For 10 point defects in crystals that contain gallium, outward shift of the neighbours, maximum shift of a host atom and defect formation energy were calculated with UPET at the PET-MAD-S 1.6 level, and the results are collected below.

| crystal | crystal structure | defect | mean outward shift of neighbours (Å) | max. shift of a host atom (Å) | defect formation energy (eV) |
|---|---|---|---|---|---|
| AlGaSe3 | R-3 | Al-on-Ga antisite, cell of 30 atoms | -0.026 | 0.082 | -1.090 |
| AlGa3Sb3As | R3m | Ga vacancy (site 2 of 3), −1.5% biaxial strain in the (0001) plane, cell of 31 atoms | -0.287 | 0.291 | 2.000 |
| AlGa3AsN3 | P3m1 | Ga-on-As antisite, cell of 32 atoms | -0.031 | 0.156 | 0.033 |
| AlGa2InSb4 | R3m | Al-on-Ga antisite (site 1 of 2), cell of 32 atoms | 0.002 | 0.006 | -0.045 |
| Al2GaInO6 | R3 | In-on-Ga antisite, cell of 40 atoms | 0.107 | 0.152 | 0.974 |
| GaInAsN | R3m | Ga-on-In antisite, cell of 28 atoms | -0.175 | 0.176 | 0.167 |
| GaIn4As5 | R3m | In vacancy (site 2 of 4), cell of 29 atoms | -0.260 | 0.309 | 3.910 |
| KGa2In2 | I4/mmm | K-on-In antisite, cell of 25 atoms | 0.251 | 0.302 | 1.150 |
| AlGa3InSb5 | Imm2 | Sb vacancy (site 3 of 5), cell of 29 atoms | 0.003 | 0.902 | 3.274 |
| AlGa3As3P | R3m | P vacancy, cell of 31 atoms | -0.108 | 0.489 | 3.692 |

Looking across the table, maximum shift of a host atom and defect formation energy tend to rise together, although the trend is not strict. For the Sb vacancy in AlGa3InSb5 and the In vacancy in GaIn4As5, things go the other way: the Sb vacancy in AlGa3InSb5 leads in maximum shift of a host atom with 0.902 Å against 0.309 Å, but its defect formation energy is lower, at 3.274 eV compared with 3.910 eV. The highest defect formation energy in the table belongs to the In vacancy in GaIn4As5, at 3.910 eV, and the lowest to the Al-on-Ga antisite in AlGaSe3, at -1.090 eV.

All defects considered here are neutral. Their energies refer to atoms exchanged with the pure elements.